### Mean nearest-neighbour distance and surface energy of films with (10-10) faces that contain nitrogen

Below are the mean nearest-neighbour distance and surface energy of 19 films with (10-10) faces that contain nitrogen. Each value comes from a PET-OMat-S calculation carried out in UPET.

```
crystal	crystal structure	film	mean nearest-neighbour distance (Å)	surface energy (J/m²)
Ti3CN2(10-10)	P-3m1	7.9 Å	1.9910	3.00
Ta2NbN3(10-10)	P-62m	9.0 Å	2.0486	2.81
YSc2N3(10-10)	P-3m1	5.7 Å	2.0410	2.65
Sc2InN3(10-10)	P-3m1	11.3 Å	2.1398	2.57
Hf3CN2(10-10)	P-3m1	5.6 Å	2.0803	2.53
Nb2CN(10-10)	R-3m	5.4 Å	2.0521	2.45
Zr3C2N(10-10)	P6_322	14.6 Å	2.2577	2.29
TaNb2N3(10-10)	P-62m	8.9 Å	2.1335	2.27
Zr2VN3(10-10)	P-3m1	8.1 Å	2.0858	2.15
MgGeN2(10-10)	R-3m	3.4 Å	2.0030	1.95
Sc2GaN3(10-10)	P-3m1	5.5 Å	1.9671	1.77
CrMo3N4(10-10)	P-3m1	12.3 Å	2.0920	1.68
GaN(10-10)	wurtzite	8.4 Å	1.8916	1.57
Sc2Al3InN6(10-10)	P31m	4.9 Å	1.9098	1.54
HfTiN2(10-10)	P-3m1	7.9 Å	2.1318	1.54
TiMoN2(10-10)	P-3m1	9.8 Å	2.1013	1.51
TiWN2(10-10)	P-3m1	4.9 Å	2.0686	1.50
InN(10-10)	wurtzite	9.2 Å	2.1200	1.18
AcN(10-10)	wurtzite	7.3 Å	2.3923	0.61
```

The highest surface energy belongs to Ti3CN2(10-10) (3.00 J/m²) and the lowest to AcN(10-10) (0.61 J/m²). Sorting the crystals by surface energy leaves their mean nearest-neighbour distance without any recognisable pattern. The mean surface energy is 2.57 J/m² for the 4 crystals that contain carbon and 1.82 J/m² for those that do not.